The following table holds Fermi velocity and density of states near the Fermi level of 11 crystals that contain molybdenum, as computed with PW91 in FLEUR. We take structures that were relaxed beforehand with PBE, not with the method of these calculations. Unlike the other columns, the mean atomic mass is read off the formula rather than computed.

| crystal | mean atomic mass (u) | mean Fermi velocity (×10⁵ m/s) | DOS within 0.2 eV of the Fermi level (states/eV per atom) |
|---|---|---|---|
| WMoN2 (P-3m1) | 76.95 | 7.180 | 0.451 |
| WMo2 (I4/mmm) | 125.25 | 6.986 | 0.586 |
| FeNi2Mo (P4/mmm) | 67.30 | 3.381 | 0.800 |
| MoN (NiAs type) | 54.98 | 6.825 | 0.477 |
| TaMo (Cmmm) | 138.45 | 6.533 | 0.717 |
| TiMo2 (I4/mmm) | 79.92 | 4.750 | 0.795 |
| TaMo3 (Cmmm) | 117.20 | 6.704 | 0.485 |
| ReMo (P3m1) | 141.08 | 3.733 | 1.129 |
| TiMoSe2 (P-3m1) | 75.44 | 3.486 | 0.783 |
| MoP (WC type) | 63.46 | 6.011 | 0.406 |
| NbMo3 (Cmmm) | 95.19 | 6.751 | 0.518 |

We see a general tendency for a higher Fermi velocity to go with a lower density of states near the Fermi level. Compare WMo2 with MoP: the Fermi velocity of WMo2 is higher (6.986 ×10⁵ m/s against 6.011 ×10⁵ m/s), and still its density of states near the Fermi level is higher, at 0.586 states/eV per atom against 0.406 states/eV per atom. WMoN2 has the highest Fermi velocity in the table, at 7.180 ×10⁵ m/s, and FeNi2Mo the lowest, at 3.381 ×10⁵ m/s.